We calculated the minimum direct gap, density and mean nearest-neighbour distance of 12 crystals that contain silicon with GFN1-xTB, using tblite, and the results are given below.

| crystal | minimum direct gap (eV) | density (g/cm³) | mean nearest-neighbour distance (Å) |
|---|---|---|---|
| HfSi2N4 (P2_1/m) | 1.4 | 5.4 | 1.7908 |
| Si5Ge6Sn (P-4m2) | 0.3 | 4.0 | 2.4750 |
| Si6SnC7 (I-4m2) | 2.1 | 3.8 | 1.9379 |
| TiSi2N4 (Cc) | 1.1 | 3.7 | 1.7631 |
| SiGe (C2/m) | 0.7 | 3.6 | 2.4461 |
| ZrSi4C5 (I-4) | 1.6 | 3.6 | 1.9556 |
| SiGe (Pmma) | 0.3 | 3.6 | 2.4451 |
| TiSi7C8 (P3m1) | 0.8 | 3.1 | 1.9298 |
| Si5GeC2 (Pmm2) | 0.6 | 3.0 | 2.1536 |
| Si3N4 (P31c) | 4.8 | 2.9 | 1.7710 |
| Si7Sn (Pm) | 0.3 | 2.9 | 2.4236 |
| Si5Ge (I-4m2) | 0.5 | 2.6 | 2.4294 |

As a tendency, crystals with a larger minimum direct gap showed a smaller mean nearest-neighbour distance. A counterexample was Si6SnC7 compared with TiSi2N4. Its minimum direct gap of 2.1 eV exceeded the 1.1 eV of TiSi2N4, but its mean nearest-neighbour distance of 1.9379 Å was larger than the 1.7631 Å of TiSi2N4. SiGe (C2/m) and Si7Sn likewise departed from the tendency. With 0.7 eV, SiGe (C2/m) had a larger minimum direct gap than Si7Sn, which had 0.3 eV, but the mean nearest-neighbour distance of SiGe (C2/m) (2.4461 Å) was larger than that of Si7Sn (2.4236 Å). For mean nearest-neighbour distance, the extremes were Si5Ge6Sn at 2.4750 Å and TiSi2N4 at 1.7631 Å.